We ran PBEsol calculations in GPAW 26.7.0 on 8 crystals that contain selenium and collected their maximum zone-centre phonon frequency without LO shift, minimum direct gap, minimum optical phonon frequency and volume per atom in the table below.

```
crystal   structure  max. phonon at Γ, no LO shift (cm⁻¹)  minimum direct gap (eV)  min. optical phonon at Γ (cm⁻¹)  volume per atom (Å³)
YHSe          P-6m2                                1116.8                      1.8                              192                  15.9
MgPbSe2         R3m                                 270.2                      1.6                               19                  31.5
NaNbSe2    P6_3/mmc                                 315.8                      1.2                               40                  19.9
ScGeSe2I      I-4m2                                 273.0                      0.8                               32                  29.4
BaSeS3       P2_1/m                                 381.2                      0.8                               10                  25.9
Na3AsSe4      I-43m                                 279.8                      0.4                               55                  24.2
NaTlSe2        R-3m                                 161.8                      0.3                               53                  25.0
GePbSeS         R3m                                 200.3                      0.2                               46                  23.5
```

The volume per atom ranges from 15.9 Å³ for YHSe up to 31.5 Å³ for MgPbSe2. On the whole, the minimum optical phonon frequency goes down as the volume per atom goes up. Expect some exceptions. For Na3AsSe4 and NaNbSe2 the rule breaks down. The volume per atom is 24.2 Å³ for Na3AsSe4 and 19.9 Å³ for NaNbSe2, while the minimum optical phonon frequency is 55 cm⁻¹ for Na3AsSe4 and 40 cm⁻¹ for NaNbSe2, so the minimum optical phonon frequency of Na3AsSe4 is higher.